### Calculated Young's modulus, transverse speed of sound and formation energy of crystals of 5 elements

This page collects calculated Young's modulus, transverse speed of sound and formation energy for 10 crystals of 5 elements. The calculations used PBEsol as implemented in GPAW.

\begin{tabular}{lrrr}
\hline
crystal & Young's modulus (GPa) & transverse speed of sound (km/s) & formation energy (eV/atom) \\
\hline
ZnBeGe2As2P2 (C2) & 126 & 3.354 & -0.182 \\
Be2SiGeAs3P (P1) & 141 & 3.731 & -0.217 \\
Be2SiGeAs2P2 (P1) & 148 & 4.005 & -0.256 \\
ZnCd3TeSe2S (Amm2) & 45 & 1.749 & -0.493 \\
ZnCd2HgSe3S (Pm) & 48 & 1.711 & -0.515 \\
ZnAlCdAgS4 (I-4) & 63 & 2.320 & -0.745 \\
K4Na4AsPCl2 (Pm) & 18 & 1.851 & -0.811 \\
Mg3CdTe2SeS (Pmm2) & 38 & 1.869 & -0.887 \\
Ti2SiGeN4O2 (P1) & 105 & 3.558 & -1.453 \\
ZrHfTiSiO8 (P2) & 169 & 3.369 & -3.122 \\
\hline
\end{tabular}

The transverse speed of sound mostly follows the Young's modulus. A crystal whose Young's modulus is higher usually also has a higher transverse speed of sound. The tendency does not hold for ZnCd2HgSe3S and K4Na4AsPCl2. With a Young's modulus of 48 GPa against 18 GPa, ZnCd2HgSe3S still has a transverse speed of sound of 1.711 km/s, which is lower than the 1.851 km/s of K4Na4AsPCl2.

Likewise, ZrHfTiSiO8 has a higher Young's modulus than Be2SiGeAs3P (169 GPa against 141 GPa) but a transverse speed of sound that is lower (3.369 km/s against 3.731 km/s). The 4 crystals that contain silicon have a mean Young's modulus of 141 GPa, the others one of 56 GPa.